**Interlayer binding energy and band gap of sheets that contain sulfur**

For 6 sheets that contain sulfur, the interlayer binding energy and band gap were calculated with PBE+D3(BJ) in GPAW 26.7.0, and the results are collected below.

| crystal | form | binding energy of the two layers (J/m²) | band gap (eV) |
|---|---|---|---|
| Al2SeS | parallel, Se over a hollow | 0.2726 | 1.7 |
| VS2 | parallel, S over S | 0.3917 | 0.0 |
| MoS2 | parallel, S over Mo | 0.5031 | 1.2 |
| ZnIn2S4 | turned 180°, S over a deeper S | 0.5201 | 0.0 |
| TaSeS | parallel, Se over Ta | 0.5387 | 0.0 |
| TaTeS | turned 180°, S over S | 0.6222 | 0.0 |

- Among these crystals, Al2SeS has the lowest interlayer binding energy, 0.2726 J/m², and TaTeS the highest, 0.6222 J/m².
- The band gap and the interlayer binding energy largely run against each other: a larger band gap usually comes with a lower interlayer binding energy.
- Not every pair fits, however. Compared with VS2, MoS2 has the larger band gap, 1.2 eV against 0.0 eV, and still its interlayer binding energy of 0.5031 J/m² is higher than the 0.3917 J/m² of VS2.